**Calculated effective electron mass and minimum direct gap for crystals that contain sodium**

Listed below are 9 crystals that contain sodium together with their effective electron mass and minimum direct gap, each obtained from a PBEsol calculation in CP2K. Structural relaxation was carried out separately, with r2SCAN, before the present calculations were run.

```json
[
  {"crystal": "NaScSn2O6", "structure": "P4/mmm", "electron mass (mₑ)": 0.228, "minimum direct gap (eV)": 2.230},
  {"crystal": "NaAuC2N2", "structure": "R-3", "electron mass (mₑ)": 0.203, "minimum direct gap (eV)": 1.219},
  {"crystal": "NaLiH2S2", "structure": "Pm", "electron mass (mₑ)": 0.464, "minimum direct gap (eV)": 3.172},
  {"crystal": "NaSn2BiO6", "structure": "P4/mmm", "electron mass (mₑ)": 0.348, "minimum direct gap (eV)": 2.524},
  {"crystal": "Na2TaNbO6", "structure": "R3", "electron mass (mₑ)": 0.721, "minimum direct gap (eV)": 2.793},
  {"crystal": "NaAuH2S2", "structure": "Pm", "electron mass (mₑ)": 0.245, "minimum direct gap (eV)": 1.083},
  {"crystal": "BaNaTiNbO6", "structure": "F-43m", "electron mass (mₑ)": 0.452, "minimum direct gap (eV)": 1.570},
  {"crystal": "NaLaSn2O6", "structure": "P4/mmm", "electron mass (mₑ)": 0.200, "minimum direct gap (eV)": 1.992},
  {"crystal": "Na2SO4", "structure": "Fddd", "electron mass (mₑ)": 0.527, "minimum direct gap (eV)": 5.193}
]
```

The effective electron mass ranges from 0.200 mₑ for NaLaSn2O6 up to 0.721 mₑ for Na2TaNbO6. Taken as a whole, the table suggests that a larger minimum direct gap usually accompanies a larger effective electron mass. NaAuH2S2 and NaLaSn2O6 illustrate an exception: the effective electron mass of NaAuH2S2 (0.245 mₑ) is larger than that of NaLaSn2O6 (0.200 mₑ), but the minimum direct gap of NaAuH2S2 (1.083 eV) is smaller than that of NaLaSn2O6 (1.992 eV). Averaged over the 3 crystals that contain tin, the effective electron mass is 0.259 mₑ. For the remaining crystals the average is 0.435 mₑ. Whether every one of these crystals can actually be made is not something these calculations show. Some are known only on paper.